### Band gaps of crystals of three elements

The band gaps of 9 crystals of three elements, calculated at the HSEsol level with VASP 6.6.1, are listed in the table. Prior to these calculations, all structures were relaxed with PBE. The mean atomic mass is not a calculated result but follows directly from the chemical formula.

| crystal | mean atomic mass (u) | band gap (eV) |
|---|---|---|
| MnGeN2 (P3m1) | 39 | 0.0 |
| HfNbO4 (Pc) | 56 | 0.0 |
| NaLiSi2 (Imm2) | 22 | 0.6 |
| HgPbS2 (R-3m) | 118 | 0.7 |
| Sc2GaN3 (I4/mmm) | 34 | 1.5 |
| InAlN2 (Pmn2_1) | 42 | 2.0 |
| Zn3Se2S (P6_3mc) | 64 | 2.3 |
| CaMn2O4 (Fddd) | 31 | 3.8 |
| YScO3 (P2/m) | 36 | 5.1 |

For the crystals considered here, mean atomic mass and band gap vary largely independently of each other. When the crystals are divided according to whether they contain oxygen, mean band gaps of 3.0 eV (for the 3 that do) and 1.2 eV (for the others) are obtained.